## Young's modulus, band gap and elastic constant C44 of crystals of space group P-3m1

Using the unnamed code with r2SCAN, we computed the Young's modulus, band gap and elastic constant C44 of 9 crystals of space group P-3m1, and the table reports the results.

| crystal | Young's modulus (GPa) | band gap (eV) | C44 (GPa) |
|---|---|---|---|
| LaCd2Ge2 | 65.3 | 0.000 | 18 |
| ScInCu2O4 | 120.6 | 1.056 | 20 |
| Gd2O3 | 133.9 | 4.118 | 80 |
| SiGe5 | 139.9 | 0.562 | 53 |
| ScGaCu2O4 | 145.9 | 1.393 | 26 |
| ScAlCu2O4 | 161.4 | 2.202 | 29 |
| YAl2N3 | 319.8 | 0.968 | 133 |
| TiNbN2 | 423.8 | 0.000 | 112 |
| HfTi2CN2 | 447.1 | 0.000 | 194 |

A higher Young's modulus is mostly accompanied by a higher elastic constant C44 in this set, though not in every case. An example that departs from the trend is ScGaCu2O4. Its Young's modulus of 145.9 GPa lies above the 133.9 GPa of Gd2O3, yet its elastic constant C44 is lower: 26 GPa against 80 GPa.

Calculations of this kind do not show whether all of these crystals can be made, and some of them exist only on paper.